I ran PBE calculations in GPAW for 16 crystals of two elements, and the table gives the resulting net spin moments per atom. The geometries came from an earlier relaxation with PBEsol. Unlike the other columns, the mean atomic mass came from the formula alone.

```
crystal   structure  net moment per atom (μB)  mean atomic mass (u)
CoAu         P4/mmm                       0.9                 128.0
GaFe3      P6_3/mmc                       1.5                  59.3
TiN         WC type                       0.2                  30.9
FeGe2        I4/mcm                       0.0                  67.0
MnPt3    Cu3Au type                       1.0                 160.0
CoIr          P-3m1                       0.8                 125.6
NiCu           Pmmn                       0.1                  61.1
Co3Ge2        P-6m2                       0.4                  64.4
FeGe          P2_13                       0.5                  64.2
MnGa      CsCl type                       0.0                  62.3
MnSe      NiAs type                       0.0                  67.0
NiPt           R-3m                       0.5                 126.9
MnPd2          Pnma                       0.0                  89.3
Fe13Sn3       Pm-3m                       1.8                  67.6
MnGa         P4/mmm                       0.0                  62.3
MnTe           R-3m                       0.0                  91.3
```

Across these crystals, knowing the mean atomic mass told little about the net spin moment per atom. I split the table into the 4 crystals that contain iron and the remainder. The mean net spin moment per atom was 0.9 μB for the first group and 0.3 μB for the second.